# Density and elastic constant C11 of crystals that contain tantalum from calculation

We calculated the density and elastic constant C11 of 16 crystals that contain tantalum with HSE06 in the unnamed plane-wave code. The results are collected in the table.

```json
[
  {"crystal": "Ta2Al3Rh", "structure": "P6_3/mmc", "density (g/cm³)": 9.961, "C11 (GPa)": 326.8},
  {"crystal": "Rb2KTa2NbO9", "structure": "P3m1", "density (g/cm³)": 6.798, "C11 (GPa)": 238.4},
  {"crystal": "YTaN2", "structure": "P6_3/mmc", "density (g/cm³)": 10.374, "C11 (GPa)": 502.3},
  {"crystal": "TaN", "structure": "WC type", "density (g/cm³)": 15.169, "C11 (GPa)": 720.0},
  {"crystal": "Ta3Pt", "structure": "Pm-3n", "density (g/cm³)": 17.815, "C11 (GPa)": 477.7},
  {"crystal": "Rb2KTa3O9", "structure": "P3m1", "density (g/cm³)": 7.615, "C11 (GPa)": 259.7},
  {"crystal": "TaB", "structure": "rock salt", "density (g/cm³)": 13.291, "C11 (GPa)": 598.8},
  {"crystal": "Ti7TaC4", "structure": "R3m", "density (g/cm³)": 5.887, "C11 (GPa)": 304.6},
  {"crystal": "Ta2VN3", "structure": "R32", "density (g/cm³)": 12.630, "C11 (GPa)": 685.2},
  {"crystal": "Ta3MoN4", "structure": "P-6m2", "density (g/cm³)": 13.769, "C11 (GPa)": 673.3},
  {"crystal": "TaW2N3", "structure": "R32", "density (g/cm³)": 15.963, "C11 (GPa)": 688.0},
  {"crystal": "SrTaNiAs2", "structure": "I-4m2", "density (g/cm³)": 7.662, "C11 (GPa)": 132.3},
  {"crystal": "TaMo3N4", "structure": "P-3m1", "density (g/cm³)": 10.923, "C11 (GPa)": 677.2},
  {"crystal": "Ta2Al3Ir", "structure": "P6_3/mmc", "density (g/cm³)": 11.560, "C11 (GPa)": 340.2},
  {"crystal": "TaNbGe", "structure": "I4/mmm", "density (g/cm³)": 11.158, "C11 (GPa)": 222.4},
  {"crystal": "Ta6RhIr", "structure": "Pm-3", "density (g/cm³)": 16.952, "C11 (GPa)": 515.5}
]
```

- In general, the density is higher where the elastic constant C11 is higher.
- Ta2VN3 and Ta3Pt run against this tendency. The elastic constant C11 is 685.2 GPa for Ta2VN3 and 477.7 GPa for Ta3Pt, but the density of Ta2VN3, 12.630 g/cm³, is lower than that of Ta3Pt, 17.815 g/cm³.
- The same holds for Ta2Al3Rh relative to TaNbGe: the elastic constant C11 is higher for Ta2Al3Rh (326.8 GPa vs. 222.4 GPa), whereas the density is lower (9.961 g/cm³ vs. 11.158 g/cm³).